### Gallium-doped crystals: maximum atomic spin moment and density of states near the Fermi level

The table lists 8 gallium-doped crystals together with their maximum atomic spin moment and density of states near the Fermi level, calculated with r2SCAN in the unnamed plane-wave code. All calculations use structures relaxed beforehand with PBEsol.

```
crystal     crystal structure                      defect  max. spin moment of an atom (μB)  DOS within 0.4 eV of the Fermi level (states/eV per atom)
CoO                      R-3m  Ga-doped, cell of 28 atoms                              2.47                                                      0.555
CdNi2O4                I4_1/a  Ga-doped, cell of 28 atoms                              1.05                                                      0.298
Fe8Co5Ni3                Cmmm  Ga-doped, cell of 32 atoms                              2.83                                                      0.783
ThCo2Si2               I4/mmm  Ga-doped, cell of 25 atoms                              0.67                                                      0.637
FeCo                CsCl type  Ga-doped, cell of 32 atoms                              3.06                                                      0.327
Fe4CoNi2Pt             P4/mmm  Ga-doped, cell of 32 atoms                              2.94                                                      0.694
Fe2CoNi2               I4/mmm  Ga-doped, cell of 25 atoms                              2.85                                                      0.780
BaFe2As2               I4/mmm  Ga-doped, cell of 25 atoms                              2.38                                                      0.705
```

Within this table, the maximum atomic spin moment and the density of states near the Fermi level show no clear relation. The 5 crystals that contain iron have a mean maximum atomic spin moment of 2.81 μB. For the remaining crystals the mean is 1.40 μB.